### Computed values for crystals that contain caesium: formation energy and density

The table lists the formation energy and density of 8 crystals that contain caesium, calculated with MACE-MPA-0 in MACE.

| crystal | structure | formation energy (eV/atom) | density (g/cm³) |
|---|---|---|---|
| CsHg2 | cubic Laves | -0.217 | 7.6 |
| CsHfCu3Se4 | P-43m | -0.573 | 5.1 |
| Cs4MnCoS4 | I222 | -0.894 | 3.9 |
| Cs2GaAuI6 | P4/mmm | -0.923 | 5.2 |
| CsGaS2 | C2/c | -1.077 | 3.3 |
| Cs2CoNiCl6 | P-3m1 | -1.306 | 3.5 |
| CsAgCl2 | P4/nmm | -1.336 | 3.9 |
| Cs2Al2As2O7 | Imm2 | -2.272 | 3.8 |

The density ranges from 3.3 g/cm³ for CsGaS2 to 7.6 g/cm³ for CsHg2. As a tendency, a higher density goes with a higher formation energy. A few crystals may depart from it. The trend does not hold for CsAgCl2 and CsGaS2. Although CsAgCl2 has the higher density, 3.9 g/cm³ compared with 3.3 g/cm³, its formation energy of -1.336 eV/atom is lower than that of CsGaS2, -1.077 eV/atom. These results do not tell us whether each crystal can actually be made. Some of them are known only from calculations.